The table below lists the density and volume per atom of 9 crystals of three elements, calculated with PBEsol+D3 in SIESTA 5.4.2.

| crystal | structure | density (g/cm³) | volume per atom (Å³) |
|---|---|---|---|
| Ga2InAs3 | P6_3mc | 5.394 | 24.6 |
| AlIn5N6 | P3m1 | 6.411 | 14.8 |
| GeSnTe4 | I-4 | 5.935 | 32.7 |
| AlIn2N3 | Cmc2_1 | 6.066 | 13.6 |
| GaInN2 | R3m | 6.568 | 13.4 |
| LiGaTe2 | I-42d | 4.817 | 28.6 |
| Mg4Se3O | Pm-3m | 4.037 | 18.0 |
| In4Se3S | R3m | 5.392 | 28.0 |
| Cd2SnO4 | Pbam | 7.609 | 12.7 |

The highest density in the table belongs to Cd2SnO4 and the lowest density to Mg4Se3O. If you compare the volume per atom and the density column, you will see that a larger volume per atom mostly goes with a lower density.

Not every pair fits. Take GeSnTe4 (volume per atom 32.7 Å³, density 5.935 g/cm³) and Mg4Se3O (volume per atom 18.0 Å³, density 4.037 g/cm³): GeSnTe4 has the larger volume per atom, yet its density is higher. Although the atoms of GeSnTe4 take up more room than those of Mg4Se3O, they are heavier on average (117 u against 44 u). Since density is mean atomic mass over volume per atom, this explains why GeSnTe4 has the higher density.